We calculated the maximum atomic spin moments of 14 crystals of space group F-43m with r2SCAN in VASP 6.6.1 and give the results in the table. Structural relaxation was done first, with PBE, and the calculations here were run on the resulting structures. Mean atomic masses are given for comparison. They follow from the formula and are not an output of the calculations.

<table>
<tr><th>crystal</th><th>mean atomic mass (u)</th><th>max. spin moment of an atom (μB)</th></tr>
<tr><td>TiCo4W</td><td>77.91</td><td>1.5</td></tr>
<tr><td>CaNbCrPbO6</td><td>48.82</td><td>2.7</td></tr>
<tr><td>GaMo4Se8</td><td>83.48</td><td>0.2</td></tr>
<tr><td>BaEuHfTiO6</td><td>61.16</td><td>6.5</td></tr>
<tr><td>MnCoNiGe</td><td>61.30</td><td>3.7</td></tr>
<tr><td>MnCoNiSn</td><td>72.82</td><td>3.8</td></tr>
<tr><td>Mn4GeS8</td><td>42.22</td><td>3.1</td></tr>
<tr><td>MnCoNiSi</td><td>50.16</td><td>3.7</td></tr>
<tr><td>MnCoNiPb</td><td>94.94</td><td>3.9</td></tr>
<tr><td>SrLiTiH6</td><td>16.50</td><td>0.8</td></tr>
<tr><td>V4GaS8</td><td>40.77</td><td>1.3</td></tr>
<tr><td>BaCaNbFeO6</td><td>42.22</td><td>4.1</td></tr>
<tr><td>SrNbCrPbO6</td><td>53.57</td><td>2.8</td></tr>
<tr><td>V4AlTe8</td><td>96.27</td><td>1.9</td></tr>
</table>

In this table the mean atomic mass and the maximum atomic spin moment show no clear relation. Of the crystals in the table, BaEuHfTiO6 has the largest maximum atomic spin moment, 6.5 μB, and GaMo4Se8 the smallest, 0.2 μB.